Calculations with LAK in VASP gave the formation energy, minimum direct gap and volume per atom of 7 crystals that contain zirconium, which are collected in the table below.

| crystal | structure | formation energy (eV/atom) | minimum direct gap (eV) | volume per atom (Å³) |
|---|---|---|---|---|
| ZrHfO4 | P-4m2 | -3.854 | 5.027 | 11.454 |
| SrZrO3 | Amm2 | -3.615 | 4.438 | 14.629 |
| Ca2ZrSnO6 | Fm-3m | -2.961 | 4.398 | 13.654 |
| Ba2ZrSnO6 | P4/mmm | -3.131 | 4.346 | 14.800 |
| BaCaZr2O6 | P4/mmm | -3.559 | 4.254 | 14.714 |
| ZrTiPb2O6 | I4mm | -2.740 | 3.313 | 14.079 |
| ZrGe2SnO6 | P4/mmm | -1.725 | 1.957 | 13.832 |

- The highest formation energy in the table was that of ZrGe2SnO6 (-1.725 eV/atom), and the lowest was that of ZrHfO4 (-3.854 eV/atom).
- Crystals with a higher formation energy tended to have a smaller minimum direct gap.
- This tendency did not hold for Ca2ZrSnO6 and BaCaZr2O6. Although Ca2ZrSnO6 had the higher formation energy (-2.961 eV/atom against -3.559 eV/atom), its minimum direct gap of 4.398 eV was larger than the 4.254 eV of BaCaZr2O6.
- The 3 crystals that contain tin had a mean formation energy of -2.606 eV/atom, compared with -3.442 eV/atom for the others.

Whether every one of these crystals could be synthesised was not addressed by the calculations. Some were known only as hypothetical structures.